So far I have finished 7 films that contain carbon. The table shows their mean nearest-neighbour distance, electron affinity and ionisation energy, all calculated with r2SCAN+rVV10 in the unnamed code.

```
crystal            crystal structure    film  mean nearest-neighbour distance (Å)  electron affinity (eV)  ionisation energy (eV)
K2PtC2(11-20)                  P-3m1  10.4 Å                                 2.02                   1.524                     2.3
KCSN(010)                       Pbcm   9.9 Å                                 1.70                   1.525                     6.2
MgCN2(11-20)                P6_3/mmc   6.5 Å                                 1.44                   1.813                     5.6
Si3PbC4(11-20)                  P3m1   8.1 Å                                 1.84                   3.981                     4.4
SiGe2Pb3C6(10-10)               P31m   5.2 Å                                 1.87                   4.480                     4.7
WSiC2(11-20)                    P3m1   4.6 Å                                 1.87                   4.602                     4.9
SiC2(11-20)                     P3m1   4.4 Å                                 1.64                   4.960                     5.0
```

I find the largest mean nearest-neighbour distance for K2PtC2(11-20), at 2.02 Å, and the smallest mean nearest-neighbour distance for MgCN2(11-20), at 1.44 Å. Broadly, a crystal with a larger mean nearest-neighbour distance has a lower ionisation energy in these results. The trend does not hold for WSiC2(11-20) and Si3PbC4(11-20). Although the mean nearest-neighbour distance of WSiC2(11-20) is larger (1.87 Å compared with 1.84 Å), its ionisation energy of 4.9 eV is higher than the 4.4 eV of Si3PbC4(11-20).